Calculated values of the lattice parameter a and lattice parameter b are reported for 15 crystals of space group Fmm2 that contain tellurium. The unnamed code was used throughout, with PBEsol as the method.

| crystal | a (Å) | b (Å) |
|---|---|---|
| Sc2Ag2TeSe3 | 8.700 | 8.7336 |
| In2Ag2TeSe3 | 8.488 | 8.6520 |
| Ga2In2Te3Se | 6.571 | 11.5307 |
| Ga2In2TeSe3 | 6.370 | 11.4263 |
| Na4AgAu3Te2Se2 | 8.674 | 8.6808 |
| Na4Ag3AuTe2Se2 | 8.672 | 8.6945 |
| Mg2ZnHgTe2S2 | 8.470 | 8.6164 |
| CdCu2SnTe2S2 | 8.269 | 8.2782 |
| Zr2HfSnTe2O6 | 6.737 | 8.0154 |
| Al6Ag2AsP3Te4 | 8.131 | 8.1341 |
| In2Ag2Te3Se | 8.827 | 8.9491 |
| Ga2Tl2Te3Se | 6.665 | 11.6360 |
| Ga2Tl2TeSe3 | 6.478 | 11.5365 |
| Ga2Ag2TeSe3 | 7.999 | 8.2084 |
| Al6Ag2As3PTe4 | 8.221 | 8.2226 |

Of all entries, In2Ag2Te3Se shows the largest lattice parameter a (8.827 Å) and Ga2In2TeSe3 the smallest (6.370 Å). Within this set, the lattice parameter b and the lattice parameter a appear to be unrelated. The 5 crystals that contain gallium have a mean lattice parameter a of 6.817 Å, compared with 8.319 Å for the others.